The table lists band gap, ionisation energy and mean nearest-neighbour distance for 10 films that contain nitrogen, calculated with PBE in VASP 6.6.1.

| crystal | crystal structure | film | band gap (eV) | ionisation energy (eV) | mean nearest-neighbour distance (Å) |
|---|---|---|---|---|---|
| BN(110) | – | 9 Å, B at the surface | 2.30 | 6.65 | 1.526 |
| Sc5InN6(010) | Cmmm | 20.5 Å | 0.35 | 3.92 | 2.227 |
| MgSiN2(11-20) | R3m | 6.2 Å | 1.65 | 4.94 | 1.767 |
| YSc2In2N5(010) | Imm2 | 7.0 Å | 1.21 | 3.92 | 2.278 |
| LaNO4(110) | I4_1/amd | 7.5 Å | 3.05 | 6.07 | 1.571 |
| In3SbAsN(11-20) | P3m1 | 6.3 Å | 0.28 | 4.77 | 2.454 |
| AlBN2(010) | Cm | 5.4 Å | 2.11 | 5.08 | 1.566 |
| Ba3BiN(10-10) | P6_3/mmc | 6.7 Å | 0.43 | 3.09 | 2.884 |
| Al5P4N(100) | Imm2 | 7.5 Å | 1.51 | 5.65 | 2.156 |
| GaAl3N4(010) | Cm | 7.9 Å | 2.36 | 5.67 | 1.859 |

The largest band gap in the table belongs to LaNO4(110) (3.05 eV), the smallest to In3SbAsN(11-20) (0.28 eV). On the whole, band gap follows ionisation energy. Entries with a higher ionisation energy mostly show a larger band gap. In3SbAsN(11-20) and Ba3BiN(10-10) deviate from this tendency. In3SbAsN(11-20) has the higher ionisation energy of the two (4.77 eV against 3.09 eV), yet its band gap is smaller than that of Ba3BiN(10-10) (0.28 eV against 0.43 eV). Of the crystals in the table, 3 contain indium. Their mean band gap is 0.61 eV, compared with 1.92 eV for the others.